For 12 point defects in crystals that contain gold we give the maximum gap near the Fermi level and outward shift of the neighbours. All values were computed with PBEsol using VASP 6.6.1.

```
crystal     crystal structure                                                                        defect  max. gap near the Fermi level (eV)  mean outward shift of neighbours (Å)
Cs4Au6S5                 P31m                              Au-on-S antisite (3-fold site), cell of 30 atoms                                 1.4                                  -0.5
AlAuO2               P6_3/mmc                                                   O vacancy, cell of 31 atoms                                 1.2                                  -0.2
RbAuSe                   Cmcm  Au-on-Se antisite, +1.6% biaxial strain in the (100) plane, cell of 24 atoms                                 0.6                                  -0.2
Zr2AuIrSn2                R3m                                                  Au vacancy, cell of 23 atoms                                 0.7                                  -0.1
Cu2AuI3                  P3m1                                    Cu vacancy (site 2 of 4), cell of 35 atoms                                 0.6                                  -0.1
K3Au3Sb2                 R-3m                                    K vacancy (14-fold site), cell of 31 atoms                                 0.8                                  -0.1
Y3Au3Sb4                I-43d                                           Au-on-Sb antisite, cell of 40 atoms                                 0.2                                   0.1
Li2AgAuO2                Fmmm                                                  Au vacancy, cell of 35 atoms                                 1.5                                   0.1
CsAuSe                   Cmcm                                                  Au vacancy, cell of 23 atoms                                 1.8                                   0.1
LiLa4AuO8                Cmmm                                    La vacancy (site 2 of 2), cell of 27 atoms                                 1.6                                   0.1
SrAu2O4                I4_1/a                                                  Au vacancy, cell of 27 atoms                                 1.2                                   0.2
Rb2KAu3Sb2               R-3m                                                  Au vacancy, cell of 31 atoms                                 0.5                                   0.3
```

Across this table, the outward shift of the neighbours gives no clear guide to the maximum gap near the Fermi level. The extremes of maximum gap near the Fermi level are the Au vacancy in CsAuSe with 1.8 eV and the Au-on-Sb antisite in Y3Au3Sb4 with 0.2 eV.